Densities of states near the Fermi level of selected crystals that contain zinc

Using PBEsol within FLEUR MaX-R8.1, we calculated the densities of states near the Fermi level of 13 crystals that contain zinc. The results are collected in the table. Values of the mean atomic mass follow from the formula of each crystal and are not calculation results.

| crystal | structure | mean atomic mass (u) | DOS within 0.2 eV of the Fermi level (states/eV per atom) |
|---|---|---|---|
| ZnCdTeSe | R3m | 96.1 | 0.328 |
| Zn2NiCu | Pmmm | 63.2 | 0.398 |
| Zn4CdNiAu2 | R-3m | 103.3 | 0.312 |
| Mn2ZnNi4Si | R-3m | 54.8 | 0.629 |
| Zn4Fe3 | C2/m | 61.3 | 0.606 |
| Zn2CuAuSi2 | F222 | 74.6 | 0.317 |
| ZnCd2N2 | I4/mmm | 63.6 | 0.096 |
| Ti2ZnNi | P4/mmm | 55.0 | 1.214 |
| MnZnO2 | P-6m2 | 38.1 | 0.165 |
| ZnCuO2 | Pmmn | 40.2 | 0.718 |
| CaZn2 | P6/mmm | 56.9 | 0.664 |
| LaMnZn2 | P4/mmm | 81.2 | 0.771 |
| Ti2ZnPd | P4/mmm | 66.9 | 1.041 |

For the crystals listed, the mean atomic mass shows no evident dependence on the density of states near the Fermi level. Among the crystals considered, Ti2ZnNi has the highest density of states near the Fermi level (1.214 states/eV per atom), while ZnCd2N2 has the lowest (0.096 states/eV per atom).

The 3 crystals that contain cadmium have a mean density of states near the Fermi level of 0.245 states/eV per atom, compared with 0.652 states/eV per atom for the remaining entries. With density of states near the Fermi level values of 0.312 states/eV per atom and 0.317 states/eV per atom, Zn4CdNiAu2 and Zn2CuAuSi2 are nearly matched, yet their mean atomic mass is 103.3 u and 74.6 u, respectively.